This table covers 8 crystals of space group F222. For each one it gives the density, lattice parameter b, density of states near the Fermi level and lattice parameter c. We calculated these with HSE06, using the unnamed plane-wave code.

| crystal | density (g/cm³) | b (Å) | DOS within 0.2 eV of the Fermi level (states/eV per atom) | c (Å) |
|---|---|---|---|---|
| ZrTiSi2Ge2 | 5.887 | 8.620 | 0.30 | 8.831 |
| TiNbSi2Ge2 | 6.323 | 8.489 | 0.22 | 8.659 |
| TiWSi2Ge2 | 8.243 | 8.506 | 0.21 | 8.604 |
| TiNbSi4 | 4.949 | 8.295 | 0.20 | 8.572 |
| TiTaSi4 | 6.680 | 8.293 | 0.20 | 8.568 |
| TiVSi2Ge2 | 5.943 | 8.284 | 0.24 | 8.497 |
| TiMoSi4 | 5.233 | 8.257 | 0.20 | 8.477 |
| TiWSi4 | 6.997 | 8.298 | 0.19 | 8.477 |

The lattice parameter c and the density of states near the Fermi level tend to rise together. A crystal with a larger lattice parameter c usually has a higher density of states near the Fermi level too. TiWSi2Ge2 does not fit the trend when compared with TiVSi2Ge2. It has the larger lattice parameter c of the two (8.604 Å and 8.497 Å). However, its density of states near the Fermi level is lower (0.21 states/eV per atom and 0.24 states/eV per atom). ZrTiSi2Ge2 has the highest density of states near the Fermi level in the table, at 0.30 states/eV per atom. TiWSi4 has the lowest density of states near the Fermi level, at 0.19 states/eV per atom. Of the crystals in the table, 4 contain germanium. On average, their density of states near the Fermi level is 0.24 states/eV per atom. For the remaining ones it is 0.20 states/eV per atom.

These results say nothing about whether the crystals can be made. Some of them exist only on paper.